**Calculated band gaps of crystals that contain tellurium**

Calculations with mBJ in VASP 6.6.1 give the band gaps for the 10 crystals that contain tellurium in the table below. The crystal structures used here had been relaxed beforehand with PBE. Note the difference in origin: the mean atomic mass follows from the formula, while the other values were calculated.

| crystal | structure | mean atomic mass (u) | band gap (eV) |
|---|---|---|---|
| Pb4Te3Se | R-3m | 161.3 | 1.153 |
| SnBi2Te4 | I-4m2 | 149.6 | 0.000 |
| GeSb2Te4 | I-4m2 | 118.1 | 0.000 |
| NaBiTeSe | R3m | 109.6 | 1.693 |
| MgCd3Te4 | P3m1 | 109.0 | 1.900 |
| ZnCdTe2 | R3m | 108.2 | 1.762 |
| SiTe2 | I-42d | 94.4 | 1.491 |
| MgZnTe2 | P3m1 | 86.2 | 2.477 |
| Al2Ag2TeSe3 | C2 | 79.3 | 2.057 |
| K4MnZnTe4 | I222 | 78.7 | 2.343 |

Averaged over the 3 crystals that contain zinc, the band gap is 2.194 eV, compared with 1.185 eV for the remaining crystals. If we compare two crystals, the one with the larger band gap will in most cases have the lower mean atomic mass. MgCd3Te4 and SiTe2 go against this. Although MgCd3Te4 has the larger band gap of the two (1.900 eV and 1.491 eV), its mean atomic mass of 109.0 u is higher than the 94.4 u of SiTe2.